Calculated effective hole mass, minimum direct gap and effective electron mass are given for 18 crystals of three elements, using PBE as implemented in Quantum ESPRESSO. Geometry relaxation had been carried out with PBEsol before these calculations. The mean atomic mass is not a calculated result but follows from the formula.

```
crystal           mean atomic mass (u)  hole mass (mₑ)  minimum direct gap (eV)  electron mass (mₑ)
CaZn2As2 (P-3m1)                  64.1           0.150                      0.5               0.199
BiSbTe3 (Pnma)                   142.7           0.169                      0.4               0.223
BeCd2Se3 (P3m1)                   78.5           0.256                      1.0               0.110
Zn3CdO4 (P-43m)                   46.6           0.261                      0.4               0.085
Cd4SeS3 (Pm)                      78.1           0.292                      0.9               0.110
Al5In2P7 (R3m)                    41.5           0.362                      1.9               0.360
Sc3InN4 (R-3m)                    38.2           0.405                      1.7               0.427
NaAg3I4 (P-43m)                  106.8           0.541                      1.8               0.219
Al2InN3 (Cm)                      35.1           0.578                      1.7               0.224
Sc2Sn2O7 (Fd-3m)                  39.9           1.047                      2.9               0.406
Cs5Br2Cl3 (Cmmm)                  93.1           1.286                      4.9               0.328
SrCaO2 (Pnma)                     39.9           1.330                      3.2               0.427
TiCu4S4 (I-42m)                   47.8           1.437                      1.7               0.801
HfSnO4 (P-4m2)                    60.2           1.722                      2.1               0.295
Ti3SiO8 (P2/m)                    25.0           2.045                      1.5               0.977
RbIF2 (R-3m)                      62.6           2.053                      2.7               1.446
YNbO4 (Cmmm)                      41.0           2.299                      2.5               0.860
Si2N2O (Cmc2_1)                   20.0           2.375                      5.1               0.461
```

A larger effective hole mass mostly goes with a larger effective electron mass, though not in every case. This does not hold for HfSnO4 and Sc3InN4: HfSnO4 has the larger effective hole mass (1.722 mₑ against 0.405 mₑ), but its effective electron mass is smaller (0.295 mₑ against 0.427 mₑ). Among the 3 crystals that contain cadmium, the mean effective electron mass is 0.102 mₑ. For all others it is 0.510 mₑ.